Calculations with PBEsol, performed in the unnamed plane-wave code, yield the density of states near the Fermi level, formation energy and mean nearest-neighbour distance of the 9 crystals that contain vanadium listed below. The column of mean atomic masses does not derive from the calculations. It follows from the composition given by the formula.

| crystal | structure | DOS within 0.2 eV of the Fermi level (states/eV per atom) | formation energy (eV/atom) | mean nearest-neighbour distance (Å) | mean atomic mass (u) |
|---|---|---|---|---|---|
| TiVC | P4/nmm | 0.772 | -0.60 | 2.0095 | 36.9 |
| Ca2V2S3O3 | Fmm2 | 0.395 | -2.00 | 2.0920 | 32.6 |
| Hf2NbVN4 | Cm | 0.269 | -1.53 | 2.1147 | 69.6 |
| VMoN2 | P-6m2 | 0.456 | -0.96 | 2.0898 | 43.7 |
| TiVN | P4/nmm | 0.464 | -1.33 | 1.9716 | 37.6 |
| ZrVMoN3 | Imm2 | 0.616 | -0.90 | 1.9635 | 46.7 |
| TiTaV2Si4 | Pmm2 | 0.509 | -0.43 | 2.5436 | 55.4 |
| Ti3VSi2Ge2 | Pmmm | 0.666 | -0.48 | 2.5630 | 49.5 |
| VSiC2 | R3m | 0.529 | 0.08 | 1.9001 | 25.8 |

The formation energy ranges from -2.00 eV/atom for Ca2V2S3O3 to 0.08 eV/atom for VSiC2. The formation energy and the density of states near the Fermi level tend to rise together across the table. Of VSiC2 and TiVC, it is VSiC2 that has the higher formation energy (0.08 eV/atom, against -0.60 eV/atom for TiVC). Its density of states near the Fermi level, however, is lower: 0.529 states/eV per atom against 0.772 states/eV per atom. Averaged over the 3 crystals that contain silicon, the formation energy is -0.28 eV/atom, compared with -1.22 eV/atom for the others.